This table contains 9 films with (001) faces that contain sulfur. Their electron affinity, band gap and surface energy were not taken from experiment but calculated with PBE in Quantum ESPRESSO.

\begin{tabular}{lrrrrr}
\hline
crystal & crystal structure & film & electron affinity (eV) & band gap (eV) & surface energy (J/m²) \\
\hline
OsS2(001) & Pa-3 & 5.7 Å & 4.41 & 0.52 & 1.309 \\
ZrSO(001) & P2\_13 & 8.6 Å & 2.95 & 2.05 & 1.266 \\
PbS(001) & rock salt & 15.0 Å & 3.54 & 0.87 & 0.200 \\
BiS2(001) & C2/m & 22.0 Å & 3.87 & 1.18 & 0.094 \\
MgS(001) & rock salt & 15.7 Å & 2.72 & 2.79 & 0.395 \\
PtSiS(001) & P2\_13 & 5.8 Å & 4.63 & 0.92 & 0.310 \\
Li2SO4(001) & P2\_1/c & 8.0 Å & 1.25 & 5.70 & 0.234 \\
SnS2(001) & Fd-3m & 5.3 Å & 4.81 & 1.13 & 0.276 \\
CoSbS(001) & P2\_13 & 11.7 Å & 4.54 & 0.17 & 0.840 \\
\hline
\end{tabular}

The band gap and the electron affinity largely run in opposite directions: the larger the electron affinity, the smaller the band gap in most cases. An exception to this tendency is SnS2(001): its electron affinity is larger than that of OsS2(001) (4.81 eV against 4.41 eV), yet its band gap is larger (1.13 eV against 0.52 eV). Of all entries, Li2SO4(001) has the largest band gap, at 5.70 eV, and CoSbS(001) the smallest, at 0.17 eV.